I ran r2SCAN+rVV10 calculations in the unnamed code on 11 films that contain oxygen to get their minimum direct gap and ionisation energy. The table gives the results. I used structures relaxed with PBEsol as input for these calculations.

```
crystal           crystal structure                   film  minimum direct gap (eV)  ionisation energy (eV)
Mg2As2O7(110)                  C2/m                  5.1 Å                      4.1                   8.050
HfO2(100)                    Pca2_1                  5.2 Å                      4.5                   7.717
ZrO2(100)                         –  8 Å, O at the surface                      4.0                   7.652
SiGeN2O(100)                   P2_1                 19.2 Å                      3.7                   7.065
Zr3S2O4(100)                      –  8 Å, S at the surface                      2.2                   6.888
La2ScInO6(010)               P2_1/c                 11.7 Å                      3.4                   5.925
AlInCu2O4(10-10)              P-3m1                 10.6 Å                      1.1                   4.924
Mg4ZnO5(100)                   C2/m                 17.2 Å                      0.6                   4.428
La3YO6(11-20)                  P3m1                  3.8 Å                      3.2                   4.358
SrYCoO4(100)                   I4mm                  3.7 Å                      1.1                   3.604
NaMoSO(11-20)                   R3m                  6.1 Å                      0.5                   3.100
```

HfO2(100) has the largest minimum direct gap in the table, 4.5 eV, and NaMoSO(11-20) the smallest, 0.5 eV. I see the ionisation energy and the minimum direct gap rising together in most cases: a crystal with a higher ionisation energy usually has a larger minimum direct gap. AlInCu2O4(10-10) does not fit this: its ionisation energy is higher than that of La3YO6(11-20) (4.924 eV against 4.358 eV), yet its minimum direct gap is smaller (1.1 eV against 3.2 eV).